# Defect formation energy, maximum shift of a host atom and outward shift of the neighbours calculated for palladium vacancies

Using VASP 6.6.1 with PBEsol, we computed the defect formation energy, maximum shift of a host atom and outward shift of the neighbours of 12 palladium vacancies, and the table reports the results.

| crystal | crystal structure | defect | defect formation energy (eV) | max. shift of a host atom (Å) | mean outward shift of neighbours (Å) |
|---|---|---|---|---|---|
| PdO | P4_2/mmc | Pd vacancy, cell of 31 atoms | −0.166 | 0.07 | 0.0 |
| MgPd | CsCl type | Pd vacancy, cell of 31 atoms | 0.099 | 0.05 | 0.0 |
| AgPd2Sn2 | P3m1 | Pd vacancy (next to 3 Ag, 3 Pd and 5 Sn), cell of 29 atoms | 0.837 | 0.19 | −0.1 |
| PdSe2 | Pa-3 | Pd vacancy, cell of 23 atoms | 0.872 | 0.08 | 0.0 |
| ZnPd6Pb | P4/mmm | Pd vacancy (site 2 of 2), cell of 31 atoms | 1.168 | 0.12 | 0.0 |
| NbPd3 | I4/mmm | Pd vacancy (site 1 of 2), cell of 35 atoms | 1.434 | 0.04 | 0.0 |
| PdSeS | Pca2_1 | Pd vacancy, cell of 23 atoms | 1.499 | 0.26 | 0.1 |
| SrPd2Ge2 | I4/mmm | Pd vacancy, cell of 24 atoms | 1.540 | 0.16 | −0.1 |
| PdPtSe4 | P2_1/c | Pd vacancy, cell of 23 atoms | 1.554 | 0.26 | 0.1 |
| PdTeSe | P3m1 | Pd vacancy, cell of 26 atoms | 1.559 | 0.37 | 0.2 |
| PdPtS4 | – | Pd vacancy, sheet, cell of 35 atoms | 2.825 | 0.61 | −0.2 |
| Cs2PdI6 | Fm-3m | Pd vacancy, cell of 35 atoms | 3.014 | 0.38 | 0.4 |

In general, the defect formation energy is higher where the maximum shift of a host atom is larger, with some exceptions. Compared with the Pd vacancy in NbPd3, the Pd vacancy in AgPd2Sn2 has a larger maximum shift of a host atom (0.19 Å versus 0.04 Å) but a defect formation energy that is lower (0.837 eV versus 1.434 eV), contrary to the general tendency. Of all entries, the Pd vacancy in PdPtS4 shows the largest maximum shift of a host atom and the Pd vacancy in NbPd3 the smallest, at 0.61 Å and 0.04 Å respectively.